Computed surface energy, mean nearest-neighbour distance, minimum direct gap and ionisation energy of films with (10-10) faces

We calculated surface energy, mean nearest-neighbour distance, minimum direct gap and ionisation energy for 13 films with (10-10) faces with r2SCAN in VASP 6.6.1, and the results are collected in the table below.

| crystal | crystal structure | film | surface energy (J/m²) | mean nearest-neighbour distance (Å) | minimum direct gap (eV) | ionisation energy (eV) |
|---|---|---|---|---|---|---|
| MgS(10-10) | wurtzite | 10.5 Å | 0.6 | 2.38 | 3.884 | 6.6 |
| ZnS(10-10) | wurtzite | 6.6 Å | 0.5 | 2.25 | 2.904 | 6.2 |
| CdS(10-10) | wurtzite | 7.1 Å | 0.4 | 2.47 | 2.018 | 6.2 |
| LiGaPb2O6(10-10) | P-31m | 4.7 Å | 1.5 | 1.98 | 0.624 | 6.1 |
| AlP(10-10) | wurtzite | 6.7 Å | 0.9 | 2.29 | 2.603 | 6.0 |
| CdSe(10-10) | wurtzite | 7.5 Å | 0.3 | 2.59 | 1.731 | 6.0 |
| MgTe(10-10) | NiAs type | 7.2 Å | 0.4 | 2.92 | 2.341 | 5.9 |
| ZnSe(10-10) | P6_3mc | 6.9 Å | 0.5 | 2.36 | 2.090 | 5.9 |
| HgS(10-10) | wurtzite | 14.4 Å | 0.2 | 2.52 | 0.545 | 5.7 |
| AlAs(10-10) | wurtzite | 10.5 Å | 0.8 | 2.41 | 2.089 | 5.6 |
| CdPbSe2(10-10) | P6_3mc | 3.7 Å | 0.3 | 2.66 | 1.850 | 5.3 |
| InSb(10-10) | wurtzite | 15.9 Å | 0.4 | 2.82 | 0.651 | 4.7 |
| MgZnO2(10-10) | R-3m | 4.3 Å | 2.2 | 1.89 | 1.139 | 4.1 |

MgTe(10-10) comes out on top for mean nearest-neighbour distance with 2.92 Å, while MgZnO2(10-10) sits at the bottom with 1.89 Å. In most cases a higher surface energy goes along with a smaller mean nearest-neighbour distance. The trend breaks for MgTe(10-10) and HgS(10-10). With 0.4 J/m² against 0.2 J/m², the surface energy of MgTe(10-10) is higher, while its mean nearest-neighbour distance of 2.92 Å is larger than the 2.52 Å of HgS(10-10).